# Density of states near the Fermi level and maximum atomic spin moment in a set of films with (110) faces that contain platinum

What follows is a table of density of states near the Fermi level and maximum atomic spin moment for 9 films with (110) faces that contain platinum, computed with LDA in FLEUR. Before these runs, all structures were relaxed with PBEsol.

\begin{tabular}{lrrrr}
\hline
crystal & crystal structure & film & DOS within 0.2 eV of the Fermi level (states/eV per atom) & max. spin moment of an atom (μB) \\
\hline
Ni4PdPt(110) & – & 8 Å, Pd at the surface & 1.78 & 0.718 \\
Ni4AuPt(110) & – & 8 Å, Au at the surface & 1.69 & 0.663 \\
Ni2AuPt(110) & – & 8 Å, Au at the surface & 1.58 & 0.623 \\
CoPt(110) & – & 8 Å, Co at the surface & 1.54 & 1.889 \\
CoNiPt2(110) & – & 8 Å, Ni at the surface & 1.44 & 1.847 \\
FeNiPt2(110) & Pmmm & 8.6 Å & 1.22 & 3.010 \\
MnFePt2(110) & – & 8 Å, Mn at the surface & 0.99 & 3.810 \\
Fe2PdPt(110) & Pmmm & 8.7 Å & 0.97 & 2.950 \\
FePt(110) & P4/mmm & 11.4 Å & 0.93 & 2.968 \\
\hline
\end{tabular}

There is a tendency for maximum atomic spin moment and density of states near the Fermi level to move in opposite directions: where the maximum atomic spin moment is larger, the density of states near the Fermi level is usually lower. An exception shows up with Ni4PdPt(110), whose maximum atomic spin moment of 0.718 μB is larger than that of Ni2AuPt(110) (0.623 μB). Its density of states near the Fermi level, 1.78 states/eV per atom, is nonetheless higher than the 1.58 states/eV per atom of Ni2AuPt(110). MnFePt2(110) has the largest maximum atomic spin moment here (3.810 μB), and Ni2AuPt(110) the smallest (0.623 μB).